# The shear modulus and density of crystals of space group Cm

This table gives 17 crystals of space group Cm and their shear modulus and density. All values come from SevenNet-l3i5 calculations run in SevenNet 0.13.0.

```json
[
  {"crystal": "Bi3Sb5", "shear modulus (GPa)": 12.8, "density (g/cm³)": 7.529},
  {"crystal": "In5SbAs4", "shear modulus (GPa)": 18.9, "density (g/cm³)": 5.346},
  {"crystal": "Zn4Te2SeS", "shear modulus (GPa)": 20.2, "density (g/cm³)": 5.100},
  {"crystal": "Ga5InSb3As3", "shear modulus (GPa)": 21.8, "density (g/cm³)": 5.301},
  {"crystal": "Cr5Te5S3", "shear modulus (GPa)": 22.2, "density (g/cm³)": 5.580},
  {"crystal": "Al4In4Sb3AsP4", "shear modulus (GPa)": 25.4, "density (g/cm³)": 4.301},
  {"crystal": "Ga2In4As5P", "shear modulus (GPa)": 26.0, "density (g/cm³)": 5.132},
  {"crystal": "Ga4In2As3P3", "shear modulus (GPa)": 33.7, "density (g/cm³)": 4.760},
  {"crystal": "Ga5AsP4", "shear modulus (GPa)": 37.1, "density (g/cm³)": 4.263},
  {"crystal": "AlGaIn3P5", "shear modulus (GPa)": 37.3, "density (g/cm³)": 4.107},
  {"crystal": "AlGa2In2P5", "shear modulus (GPa)": 37.4, "density (g/cm³)": 3.992},
  {"crystal": "HfGeN2O", "shear modulus (GPa)": 44.1, "density (g/cm³)": 6.111},
  {"crystal": "MgZnSi2O6", "shear modulus (GPa)": 48.0, "density (g/cm³)": 4.088},
  {"crystal": "ZrHf3Si8", "shear modulus (GPa)": 70.6, "density (g/cm³)": 7.131},
  {"crystal": "TaV3P4", "shear modulus (GPa)": 75.3, "density (g/cm³)": 6.658},
  {"crystal": "Al4GaInN6", "shear modulus (GPa)": 94.0, "density (g/cm³)": 4.486},
  {"crystal": "Sc2AlInN4", "shear modulus (GPa)": 102.9, "density (g/cm³)": 5.332}
]
```

The shear modulus does not follow the density in any clear way here. A similar density does not mean a similar shear modulus. Ga5InSb3As3 and Sc2AlInN4 have a density of 5.301 g/cm³ and 5.332 g/cm³, but a shear modulus of 21.8 GPa and 102.9 GPa. Sc2AlInN4 has the highest shear modulus in the table (102.9 GPa). The lowest belongs to Bi3Sb5 (12.8 GPa). The table holds 3 crystals that contain nitrogen. The mean shear modulus is 80.3 GPa for these and 34.8 GPa for the rest.

Not every crystal listed here is known to be possible to make. Calculations of this kind cannot decide this, and some of the crystals exist only on paper.